# Calculated values of effective hole mass, band gap and volume per atom for a set of crystals of space group P3m1

This table collects 9 crystals of space group P3m1. Their effective hole mass, band gap and volume per atom were calculated with VASP 6.6.1 at the PBE level. Mean atomic masses are taken from the formulas and are not part of the calculated output.

| crystal | hole mass (mₑ) | band gap (eV) | mean atomic mass (u) | volume per atom (Å³) |
|---|---|---|---|---|
| Al2GaSb3 | 0.084 | 0.37 | 81 | 30.17 |
| GeSn2Te2Se | 0.148 | 0.38 | 107 | 29.89 |
| Zn6Te2Se3S | 0.215 | 0.34 | 76 | 24.93 |
| MgZn3Se4 | 0.290 | 1.34 | 67 | 24.44 |
| BaSrMnSnO6 | 2.981 | 1.57 | 49 | 15.29 |
| BaSr2Ti3O9 | 1.340 | 2.26 | 40 | 12.72 |
| YAl2Ga3N6 | 0.716 | 1.95 | 36 | 12.37 |
| ZrHfTiO6 | 0.708 | 1.86 | 46 | 10.51 |
| MgNiO2 | 1.568 | 0.66 | 29 | 9.47 |

- The band gap spans from 0.34 eV for Zn6Te2Se3S up to 2.26 eV for BaSr2Ti3O9.
- On the whole, band gap and mean atomic mass move in opposite directions here: a larger band gap usually comes with a lower mean atomic mass.
- An example that goes the other way: the band gap of ZrHfTiO6 (1.86 eV) is larger than that of MgNiO2 (0.66 eV), and still ZrHfTiO6 has a higher mean atomic mass, 46 u compared with 29 u.
- A further case is GeSn2Te2Se compared with Zn6Te2Se3S. Here GeSn2Te2Se has the larger band gap, 0.38 eV against 0.34 eV, and still its mean atomic mass (107 u) is higher than that of Zn6Te2Se3S (76 u).
- The mean band gap is 0.69 eV for the 3 crystals that contain selenium and 1.45 eV for all the others.

Not all of these crystals are necessarily makeable, and calculations like these cannot settle that. Some exist only on paper.